## Phonon-limited resistivity at 300 K and formation energy of crystals that contain silver

The 9 crystals that contain silver in this table are compared by phonon-limited resistivity at 300 K and formation energy. The calculations used r2SCAN and were run in the unnamed plane-wave code.

| crystal | structure | resistivity from phonons at 300 K (μΩ cm) | formation energy (eV/atom) |
|---|---|---|---|
| InAg6Sn | P-6m2 | 8.88 | -0.012 |
| Al2Cu3Ag | P3m1 | 6.48 | -0.021 |
| InAg5 | R32 | 4.91 | -0.042 |
| AgAu3 | Pmm2 | 3.64 | -0.043 |
| Ag5Pt3 | R-3m | 5.48 | -0.047 |
| AgAu3 | Cmmm | 3.08 | -0.048 |
| Ag3Pd | P6_3/mmc | 2.03 | -0.069 |
| AgPd | WC type | 3.52 | -0.070 |
| Ag3Pd | Cu3Au type | 2.18 | -0.075 |

InAg6Sn has the highest phonon-limited resistivity at 300 K in the table (8.88 μΩ cm). The lowest phonon-limited resistivity at 300 K is found for Ag3Pd (P6_3/mmc) (2.03 μΩ cm). Crystals with a higher formation energy tend to have a higher phonon-limited resistivity at 300 K. The tendency does not hold for InAg5 and Ag5Pt3. The formation energy of InAg5, -0.042 eV/atom, is higher than that of Ag5Pt3, -0.047 eV/atom, but its phonon-limited resistivity at 300 K, 4.91 μΩ cm, is lower than the 5.48 μΩ cm of Ag5Pt3. Averaged over the 3 crystals that contain palladium, the phonon-limited resistivity at 300 K is 2.58 μΩ cm, compared with 5.41 μΩ cm for the rest.